### A table of minimum direct gaps for crystals that contain germanium

Using LAK as implemented in VASP, we computed the minimum direct gaps of 9 crystals that contain germanium, and the table shows them side by side. These calculations start from structures that had already been relaxed with PBEsol. Mean atomic masses are fixed by the formula alone and are not outputs of the calculations.

| crystal | mean atomic mass (u) | minimum direct gap (eV) |
|---|---|---|
| Sc2GeTe4 (I-4m2) | 96.1 | 0.5 |
| CsRb5Au2Ge8 (Pmm2) | 96.0 | 1.2 |
| ScGeSe2I (I-4m2) | 80.5 | 1.0 |
| Hf3GeO8 (P-4m2) | 61.3 | 4.7 |
| Si5GeSn2 (Cm) | 56.3 | 0.3 |
| GeSn3O8 (C2/m) | 46.4 | 1.9 |
| Si2GeP4 (P2_1/m) | 36.1 | 0.3 |
| Si5Ge (I-4m2) | 35.5 | 1.1 |
| Si5Ge2C3 (C2) | 32.2 | 1.1 |

Splitting the table helps: the 4 entries that contain silicon average 0.7 eV in minimum direct gap, the remaining ones 1.9 eV. No clear link between minimum direct gap and mean atomic mass emerges from these rows.